# Crystals of three elements: maximum zone-centre phonon frequency without LO shift and Poisson's ratio

Here we look at 18 crystals of three elements. Their maximum zone-centre phonon frequency without LO shift and Poisson's ratio were calculated with MACE-MPA-0+D3(BJ), using MACE, and are given in the table. The mean atomic mass in the table is not a calculated result, since it follows directly from the formula.

```
crystal	structure	max. phonon at Γ, no LO shift (cm⁻¹)	Poisson's ratio	mean atomic mass (u)
Si7SnC8	Cm	861	0.2234	25.7
As2Se2S	Cm	312	0.2395	68.0
Sc3In2N5	R-3m	570	0.2447	43.5
TiSiO4	Pmmm	891	0.2478	23.3
GaTlS2	P3m1	311	0.2540	84.6
SiSn3Se8	P-3m1	340	0.2633	84.7
HfCdCl6	R3	312	0.2644	63.0
GaInTe2	P-6m2	240	0.2720	109.9
Mo4SeS7	Cm	484	0.2734	57.3
Zr5SeS9	P3m1	317	0.2786	54.9
KSbS2	R-3m	234	0.2878	56.2
YGaO3	C2/m	685	0.3221	41.3
CaPbO3	R-3	544	0.3224	59.1
NiRuSi2	P2_1	403	0.3232	54.0
CoIrSi2	P2_1	439	0.3258	76.8
Li4I3Cl	P3m1	411	0.3266	55.5
NbBiO4	P2/c	733	0.3347	61.0
ZnHgS2	P6_3mc	323	0.3569	82.5
```

Looking at the Poisson's ratio, the two ends are ZnHgS2 (0.3569) and Si7SnC8 (0.2234). We looked for a link between the mean atomic mass and the Poisson's ratio, but in this table there is no clear one.